The table below gives calculated density and volume per atom for 13 crystals of two elements, obtained with PBEsol+D3 as implemented in GPAW 26.7.0. Mean atomic masses are included for reference and are derived from the formulae, not from the calculations.

| crystal | mean atomic mass (u) | density (g/cm³) | volume per atom (Å³) |
|---|---|---|---|
| Na2S (antifluorite) | 26 | 2.0 | 22.01 |
| MgB2 (P6/mmm) | 15 | 2.7 | 9.29 |
| Ti2O (CdI2 type) | 37 | 5.3 | 11.68 |
| Ti3Nb (Cu3Au type) | 59 | 6.0 | 16.26 |
| CoO (rock salt) | 37 | 6.5 | 9.60 |
| TiSe (NiAs type) | 63 | 6.5 | 16.18 |
| TiAg (P4/nmm) | 78 | 8.1 | 15.96 |
| Fe3Ge (Cu3Au type) | 60 | 8.8 | 11.35 |
| TiRh3 (Cu3Au type) | 89 | 11.0 | 13.45 |
| InRh (CsCl type) | 109 | 11.4 | 15.92 |
| TaN (WC type) | 97 | 15.4 | 10.50 |
| Rh3Ir (Cu3Au type) | 125 | 15.5 | 13.40 |
| Au3Pd (Cu3Au type) | 174 | 18.0 | 16.10 |

The values of density span from 2.0 g/cm³ (Na2S) up to 18.0 g/cm³ (Au3Pd). On the whole, mean atomic mass and density rise together: where the mean atomic mass is higher, the density tends to be higher as well.

The trend does not hold for Ti3Nb and CoO. Although Ti3Nb has the higher mean atomic mass of the two (59 u versus 37 u), its density of 6.0 g/cm³ is lower than that of CoO (6.5 g/cm³). A larger volume per atom explains why Ti3Nb is less dense than CoO despite its heavier atoms. The values are 16.26 Å³ for Ti3Nb and 9.60 Å³ for CoO. Averaged over the 3 entries that contain rhodium, the density is 12.6 g/cm³, compared with 7.9 g/cm³ for the rest.